For each of 7 films with (11-20) faces, the table gives the band gap and electron affinity as calculated with PBEsol+D3(BJ) in GPAW. Before the calculations reported here, each structure was relaxed using r2SCAN.

```
crystal         crystal structure    film  band gap (eV)  electron affinity (eV)
Ga2AsP(11-20)                 R3m   5.9 Å            0.3                   4.877
Ga2AsN(11-20)                P3m1   7.1 Å            0.6                   4.386
InAs(11-20)              wurtzite   6.4 Å            1.0                   4.220
AlInSbP(11-20)                R3m   8.5 Å            1.1                   3.879
CdSe(11-20)              wurtzite   4.3 Å            2.3                   3.586
Zn2TeSe(11-20)               P3m1   4.2 Å            2.7                   3.108
MgBeSe2(11-20)               P3m1  11.6 Å            2.9                   2.968
```

The electron affinity ranges from 2.968 eV for MgBeSe2(11-20) to 4.877 eV for Ga2AsP(11-20). Ordered by band gap, the crystals fall in exactly the reverse sequence of their order by electron affinity. The 3 crystals that contain selenium have a mean electron affinity of 3.221 eV, the remaining ones 4.340 eV.